We calculate the formation energy, density and lattice parameter a of 7 crystals with the cubic perovskite structure with SevenNet-0, using SevenNet, and collect the results below.

| crystal | formation energy (eV/atom) | density (g/cm³) | a (Å) |
|---|---|---|---|
| NaNbO3 | −2.423 | 4.2 | 4.01 |
| KZnF3 | −2.549 | 3.8 | 4.13 |
| BaAgF3 | −2.410 | 5.3 | 4.56 |
| KAgF3 | −1.832 | 4.0 | 4.39 |
| CsNbS3 | −0.875 | 4.4 | 4.93 |
| KNbO3 | −2.470 | 4.5 | 4.06 |
| CsCaH3 | −0.420 | 3.0 | 4.62 |

The formation energy ranges from −2.549 eV/atom for KZnF3 up to −0.420 eV/atom for CsCaH3. A larger lattice parameter a usually goes with a higher formation energy in this set. One exception is KZnF3 compared with NaNbO3. Its lattice parameter a is larger (4.13 Å against 4.01 Å), while its formation energy is lower (−2.549 eV/atom against −2.423 eV/atom). Splitting the table, the 3 crystals that contain potassium give a mean formation energy of −2.284 eV/atom, the remaining ones −1.532 eV/atom.